# Minimum direct gap, electron affinity and ionisation energy in films that contain tin

The table lists the calculated minimum direct gap, electron affinity and ionisation energy of 7 films that contain tin, obtained with HSE06+D3(BJ) in VASP. Structures had previously been relaxed with PBEsol.

| crystal | crystal structure | film | minimum direct gap (eV) | electron affinity (eV) | ionisation energy (eV) |
|---|---|---|---|---|---|
| SnO2(0001) | P3_121 | 6.3 Å | 3.002 | 6.07 | 9.1 |
| Sn3S2O4(001) | – | 8 Å, S at the surface | 1.734 | 5.51 | 7.2 |
| Cs2SnI6(111) | Fm-3m | 20.0 Å | 0.934 | 5.33 | 6.3 |
| Sn3Se2O4(001) | – | 8 Å, Se at the surface | 1.382 | 5.10 | 6.5 |
| GeSnN2(010) | Ima2 | 11.5 Å | 1.687 | 3.56 | 4.8 |
| MgSnO2(010) | P2_1/m | 7.0 Å | 2.716 | 2.49 | 5.2 |
| SnC(110) | zinc blende | 7.1 Å, H-capped | 3.012 | 2.12 | 5.1 |

Among these crystals the electron affinity is largest for SnO2(0001) (6.07 eV) and smallest for SnC(110) (2.12 eV). Crystals with a larger electron affinity generally have a higher ionisation energy. The tendency does not hold for Cs2SnI6(111) and Sn3Se2O4(001): the electron affinity of Cs2SnI6(111) is larger (5.33 eV against 5.10 eV), while its ionisation energy is lower (6.3 eV against 6.5 eV).